Net spin moment per atom and degree of spin polarisation near the Fermi level of crystals that contain tungsten

The net spin moment per atom and degree of spin polarisation near the Fermi level given here for 12 crystals that contain tungsten are calculated values, obtained with PBEsol in VASP 6.6.1. The mean atomic mass follows from the composition and is therefore not a calculated result.

| crystal | structure | net moment per atom (μB) | degree of spin polarisation (%) | mean atomic mass (u) |
|---|---|---|---|---|
| VWCN | I-4m2 | 0.041 | 5.49 | 65 |
| Ti2VMn4W | R-3m | 0.043 | 16.11 | 69 |
| Ba2WMoO6 | Fm-3m | 0.050 | 8.67 | 65 |
| ZrVW2Si4 | Pm | 0.058 | 8.75 | 78 |
| MnWB8 | P2/m | 0.058 | 16.72 | 33 |
| Ba2CuWO6 | Fm-3m | 0.100 | 86.61 | 62 |
| HfTiWC | R3m | 0.105 | 7.25 | 106 |
| VWN2 | P3m1 | 0.132 | 37.26 | 66 |
| CrW2MoN4 | Cm | 0.161 | 16.50 | 71 |
| Fe2WB4 | Immm | 0.180 | 53.34 | 48 |
| Sr2CoWO6 | Fm-3m | 0.300 | 96.37 | 51 |
| CrWN2 | R-3m | 0.675 | 31.74 | 66 |

With 96.37 %, the degree of spin polarisation near the Fermi level of Sr2CoWO6 is the highest in the table. That of VWCN, 5.49 %, is the lowest. A higher degree of spin polarisation near the Fermi level is in general accompanied by a larger net spin moment per atom.

One departure is seen for Ti2VMn4W, whose degree of spin polarisation near the Fermi level of 16.11 % is higher than the 7.25 % of HfTiWC, while its net spin moment per atom of 0.043 μB is smaller than the 0.105 μB of HfTiWC. Crystals that contain oxygen, 3 in number, average 63.88 % in degree of spin polarisation near the Fermi level, while the remaining crystals average 21.46 %.